I calculated the volume per atom and formation energy of 6 crystals that contain arsenic with PBE, using SIESTA, and put the results in the table below.

| crystal | structure | volume per atom (Å³) | formation energy (eV/atom) |
|---|---|---|---|
| Al3AsP2 | P3m1 | 21.95 | -0.596 |
| GaAl3As4 | P-43m | 23.87 | -0.477 |
| Al2Ga2SbAs3 | R3m | 25.63 | -0.362 |
| CsNaCd8As6 | Pmmm | 27.43 | -0.213 |
| GaIn2Sb2As | P3m1 | 32.51 | -0.171 |
| CuPd5As2P2 | Fmm2 | 18.51 | -0.134 |

As far as I can tell, the formation energy doesn't follow the volume per atom here, in either direction.